Crystals of three elements and their calculated density and mean nearest-neighbour distance

For 12 crystals of three elements, the density and mean nearest-neighbour distance were obtained from PET-OMat-S calculations in UPET and are collected in the following table. The mean atomic mass in the table is not a result of the calculations but follows directly from the chemical formula.

```
crystal               density (g/cm³)  mean nearest-neighbour distance (Å)  mean atomic mass (u)
CePO4 (P6_222)                    4.0                               1.7038                  39.2
ScInO3 (C2/m)                     5.3                               2.0697                  41.6
WSi2C3 (P3m1)                     6.8                               1.9259                  46.0
Ga2InP3 (I-4m2)                   4.2                               2.4259                  57.9
CdNi3N (Pm-3m)                    8.8                               2.0854                  60.5
V2FeRu (P4/mmm)                   8.4                               2.5311                  64.7
LiVTe2 (R-3m)                     5.5                               2.8297                  78.3
Cd2SeS (P4/mmm)                   6.2                               2.8127                  84.0
HfVCo2 (P4/mmm)                  10.2                               2.6344                  86.8
TaW2N3 (R32)                     15.4                               2.2139                  98.4
Hf3Ti2Ga3 (P6_3/mcm)              9.5                               2.7411                 105.0
FePtAs (P-62m)                   12.1                               2.4991                 108.6
```

A larger mean nearest-neighbour distance is generally accompanied by a higher mean atomic mass, although the trend is not strict. This tendency does not hold for LiVTe2 and FePtAs. Although LiVTe2 has the larger mean nearest-neighbour distance of the two (2.8297 Å against 2.4991 Å), its mean atomic mass, 78.3 u, is lower than that of FePtAs, 108.6 u. The mean nearest-neighbour distance ranges from 1.7038 Å for CePO4 to 2.8297 Å for LiVTe2.